Here 12 crystals that contain tantalum are compared by their mean nearest-neighbour distance and formation energy, each value calculated with LDA as implemented in VASP.

| crystal | mean nearest-neighbour distance (Å) | formation energy (eV/atom) |
|---|---|---|
| TaVSe5 (Pm) | 2.3828 | −0.349 |
| TaN (P-62m) | 2.0685 | −1.566 |
| TiTa2Al9 (C2/m) | 2.6725 | −0.371 |
| SrLi2TaNbO7 (I4mm) | 2.0172 | −3.064 |
| TaNbWAsP2 (Cm) | 2.4935 | −0.737 |
| Ta6SnSb (F4_132) | 2.6876 | −0.114 |
| TaAlPb2O6 (P4/mmm) | 2.0654 | −2.584 |
| TaNbMo2O8 (Cmm2) | 1.9754 | −2.679 |
| Ta3SnS6 (P6_3/mcm) | 2.4830 | −1.194 |
| Ta6AlSiB4 (C2/m) | 2.3013 | −0.458 |
| Ba4Zr3TaO12 (Im-3m) | 2.2183 | −3.597 |
| Ta4Al11Pt (C222) | 2.6604 | −0.378 |

Of all entries, Ta6SnSb shows the highest formation energy (−0.114 eV/atom), while Ba4Zr3TaO12 shows the lowest (−3.597 eV/atom). Mean nearest-neighbour distance and formation energy tend to move together here, a larger mean nearest-neighbour distance mostly coming with a higher formation energy. Against the tendency, TaNbWAsP2 combines a larger mean nearest-neighbour distance than TaVSe5 (2.4935 Å against 2.3828 Å) with a formation energy that is lower (−0.737 eV/atom against −0.349 eV/atom). If only the 4 crystals that contain oxygen are taken, the mean formation energy is −2.981 eV/atom. Without them it is −0.646 eV/atom.